Calculations with PBEsol in the unnamed plane-wave code gave the band gap, mean nearest-neighbour distance and surface energy shown here. The table contains 10 films that contain indium.

```
crystal          crystal structure    film  band gap (eV)  mean nearest-neighbour distance (Å)  surface energy (J/m²)
InTlBi2(100)                  Pmma   4.8 Å           0.00                                 3.23                  0.312
In5Sn(10-10)                   R32   8.2 Å           0.00                                 3.15                  0.465
ZrInAgTe3(010)              P2_1/m   8.2 Å           0.69                                 2.80                  0.436
InPt3(311)              Cu3Au type   6.0 Å           0.00                                 2.69                  1.887
AlGaIn4As6(010)                 Cm   6.3 Å           0.37                                 2.54                  0.629
GaIn3As4(010)                   Cm   4.2 Å           1.53                                 2.50                  0.461
AlGaIn2P4(010)                  Cm  10.0 Å           0.99                                 2.39                  0.788
In3P2N(11-20)                 P3m1   5.9 Å           0.58                                 2.32                  0.658
GaIn2AsN2(010)                Imm2   5.6 Å           0.00                                 2.13                  0.990
InAlN2(11-20)                 R-3m   9.2 Å           0.00                                 2.02                  1.964
```

Crystals with a higher surface energy mostly have a smaller mean nearest-neighbour distance. This is a tendency, and exceptions occur. Against the trend, the mean nearest-neighbour distance of InPt3(311) is larger than that of In3P2N(11-20), at 2.69 Å against 2.32 Å. This holds although the surface energy of InPt3(311) is higher, at 1.887 J/m² against 0.658 J/m².